Calculated values of Debye temperature and Young's modulus for crystals of space group P-3m1

This table collects our PET-OMAD-S results for the Debye temperature and Young's modulus of 20 crystals of space group P-3m1. We run all calculations in UPET 0.3.1.

| crystal | elastic Debye temperature (K) | Young's modulus (GPa) |
|---|---|---|
| CdPb2Se3 | 180 | 55.17 |
| AlIn2Ni3 | 296 | 106.29 |
| GaIn2N3 | 490 | 234.18 |
| Al3Pt2 | 369 | 197.26 |
| Y3Mg2Sn | 256 | 62.10 |
| Ca3Cd2Hg | 210 | 51.69 |
| IrRu | 453 | 484.10 |
| Y3Mg2Zn | 269 | 60.62 |
| InAu2Sn | 167 | 62.96 |
| In3Pd2 | 245 | 98.57 |
| SrCd2Sb2 | 174 | 42.82 |
| HfMo3N4 | 631 | 458.03 |
| AlAg | 223 | 54.58 |
| Be2AlRh3 | 500 | 253.83 |
| Ca3Tl2Cd | 199 | 53.40 |
| V2C | 581 | 230.59 |
| Y3InAg2 | 217 | 64.80 |
| BaGa2Au3 | 166 | 57.18 |
| Sc3Rh2Ru | 384 | 168.44 |
| Y3AgIr2 | 239 | 105.83 |

The Young's modulus tends to rise with the Debye temperature: where the Debye temperature is higher, the Young's modulus is mostly higher too. The tendency does not hold for AlAg and InAu2Sn. Although AlAg has the higher Debye temperature of the two, 223 K against 167 K, its Young's modulus of 54.58 GPa is lower than the 62.96 GPa of InAu2Sn. The comparison of Ca3Cd2Hg with BaGa2Au3 gives a further exception. Although Ca3Cd2Hg has the higher Debye temperature, with 210 K against 166 K, its Young's modulus (51.69 GPa) is lower than the value for BaGa2Au3 (57.18 GPa). The Young's modulus is highest for IrRu, at 484.10 GPa, and lowest for SrCd2Sb2, at 42.82 GPa. Averaged over the 4 crystals that contain cadmium, the Young's modulus is 50.77 GPa, against 168.71 GPa for the remaining crystals.